Calculated formation energy, band gap and mean nearest-neighbour distance of crystals of space group P2_1/m that contain oxygen

Listed are 10 crystals of space group P2_1/m that contain oxygen together with their formation energy, band gap and mean nearest-neighbour distance. The numbers come from calculations with r2SCAN, run in VASP 6.6.1.

| crystal | formation energy (eV/atom) | band gap (eV) | mean nearest-neighbour distance (Å) |
|---|---|---|---|
| YHO2 | -2.909 | 4.735 | 1.6162 |
| LuAlO3 | -3.537 | 4.340 | 1.9673 |
| NaMoO3F | -2.431 | 3.624 | 1.9106 |
| BaTeO3 | -2.155 | 3.104 | 2.0472 |
| TaNbO5 | -3.019 | 2.623 | 1.8803 |
| Hf2N2O | -2.480 | 1.666 | 2.0567 |
| In2O3 | -1.752 | 1.010 | 2.1634 |
| CdSnO2 | -1.254 | 0.744 | 2.1204 |
| CuSnO2 | -0.969 | 0.000 | 1.9764 |
| MgCuO2 | -1.803 | 0.000 | 1.9891 |

As a rough rule in this set, the larger the band gap, the lower the formation energy, with some pairs breaking the pattern. NaMoO3F runs against this trend. Its band gap is larger than that of TaNbO5 (3.624 eV against 2.623 eV), yet its formation energy is higher (-2.431 eV/atom against -3.019 eV/atom).